# Crystals that contain magnesium and their computed formation energy, band gap and volume per atom

Here is what I got for 12 crystals that contain magnesium. The table lists their formation energy, band gap and volume per atom, all calculated with PBEsol in VASP 6.6.1.

```
crystal,formation energy (eV/atom),band gap (eV),volume per atom (Å³)
Mg3Ru2 (P4_132),-0.09,0.0,16.30
MgHf4Al6Au (C2/m),-0.42,0.0,17.36
Mg2CdAsP (Pmm2),-0.37,0.0,20.33
Lu2MgS4 (spinel),-1.93,1.8,22.87
MgAgN (Pnma),-0.05,0.0,12.91
Mg8Ge3Sn (Pm-3m),-0.26,0.0,22.43
Mg3Cu5 (C222),-0.01,0.0,13.88
Mg3ZnC4N8 (R-3m),-0.54,2.4,10.74
YMg2PC (P4mm),-0.47,0.0,17.76
Mg4CI4 (I4/mmm),-0.41,0.3,23.78
MgZn3F8 (Immm),-2.62,3.9,11.47
Mg2ZnSn2 (P2/c),-0.01,0.0,23.31
```

Crystals with a higher formation energy mostly have a smaller band gap, though not in every case. It doesn't hold for every pair. For Mg4CI4 I get a formation energy of -0.41 eV/atom and a band gap of 0.3 eV, for YMg2PC a formation energy of -0.47 eV/atom and a band gap of 0.0 eV, so Mg4CI4 has the higher formation energy but its band gap is larger.